For 9 crystals of space group P4mm that contain carbon, the formation energy and lattice parameter a were calculated with r2SCAN using VASP and are given below. The mean atomic mass is not a result of the calculations but follows from the chemical formula.

| crystal | mean atomic mass (u) | formation energy (eV/atom) | a (Å) |
|---|---|---|---|
| TiVCN | 31 | -1.1987 | 2.976 |
| YMg2PC | 36 | -0.6286 | 4.125 |
| YMg2AsC | 45 | -0.6455 | 4.215 |
| Ca2LaPC | 52 | -0.6246 | 4.615 |
| KIn2PC | 62 | 0.3414 | 4.305 |
| YCd2PC | 71 | -0.1085 | 4.182 |
| Hf2Nb2CN3 | 75 | -1.4809 | 3.169 |
| KIn2SbC | 81 | 0.4134 | 4.604 |
| Hf3WCN3 | 97 | -1.3146 | 3.182 |

In most cases, the lattice parameter a is larger where the formation energy is higher. The tendency is not followed by KIn2PC and Ca2LaPC. Although the formation energy of KIn2PC is higher (0.3414 eV/atom against -0.6246 eV/atom), its lattice parameter a is smaller than that of Ca2LaPC (4.305 Å against 4.615 Å).

The 3 crystals that contain nitrogen have a mean lattice parameter a of 3.109 Å, against 4.341 Å for the remaining ones. With 4.615 Å, the lattice parameter a of Ca2LaPC is the largest in the table. That of TiVCN, 2.976 Å, is the smallest.